**Crystals of two elements: computed density of states near the Fermi level and formation energy**

The table summarizes the density of states near the Fermi level and formation energy computed for 14 crystals of two elements, using the rev-vdW-DF2 method as implemented in VASP.

```
crystal  structure  DOS within 0.2 eV of the Fermi level (states/eV per atom)  formation energy (eV/atom)
TiH2        rutile                                                       0.34                      -0.304
In4Se3        R-3m                                                       0.44                      -0.408
HS        wurtzite                                                       0.47                       0.235
Ge2Sn       I4/mmm                                                       0.54                       0.213
TiH2      fluorite                                                       0.59                      -0.524
Ga4O         P-43m                                                       0.63                      -0.344
PaN      rock salt                                                       0.64                      -1.833
ReTe2    CdI2 type                                                       0.67                       0.319
CuSe      wurtzite                                                       0.76                      -0.095
CuO           Cmce                                                       0.76                      -0.579
AuO2          Fmmm                                                       0.80                       0.193
FeCl2        P-3m1                                                       0.81                      -0.843
CuO2        rutile                                                       0.97                      -0.261
CuPt7        Fm-3m                                                       1.24                      -0.072
```

A clear connection between formation energy and density of states near the Fermi level cannot be established from these data. With 0.319 eV/atom, the formation energy of ReTe2 is the highest in the set. The lowest formation energy, -1.833 eV/atom, is calculated for PaN.